# Calculated maximum atomic spin moments for crystals of space group Fdd2 that contain oxygen

The table lists the maximum atomic spin moments of 18 crystals of space group Fdd2 that contain oxygen, calculated with r2SCAN in VASP 6.6.1. Structural relaxation preceded the calculations and was done with PBE+U. The mean atomic mass is obtained from the formula alone and is not an outcome of the calculations.

```
crystal     mean atomic mass (u)  max. spin moment of an atom (μB)
SrVOF4                     32.94                              1.06
V2CdN2O10                  26.82                              1.07
CaV2As2O10                 30.12                              1.08
SrV2As2O10                 33.29                              1.09
CaV2P2O10                  24.26                              1.09
Cr2S2O9                    24.01                              1.15
Ni3SnTeO8                  42.34                              1.67
K2NiSi2O6                  26.28                              1.69
Na2NiSi2O6                 23.35                              1.69
CoAg2Ge2O6                 46.90                              2.63
Li2CoGe2O6                 28.55                              2.64
BaMnOF4                    40.61                              2.68
FeAg2Si2O6                 38.52                              3.62
Mn2Fe2O7                   30.32                              3.85
MnAg2Si2O6                 38.44                              4.48
Mn2Mo2O7                   37.62                              4.48
K2MnC2O6                   23.01                              4.54
Rb2MnC2O6                  31.44                              4.54
```

Similar maximum atomic spin moments do not imply similar mean atomic masses. Mn2Mo2O7 has a maximum atomic spin moment of 4.48 μB and K2MnC2O6 one of 4.54 μB, yet their mean atomic masses are 37.62 u and 23.01 u. Sorted by maximum atomic spin moment, the crystals show no systematic order in mean atomic mass. The mean maximum atomic spin moment is 4.10 μB for the 6 crystals that contain manganese and 1.71 μB for all others.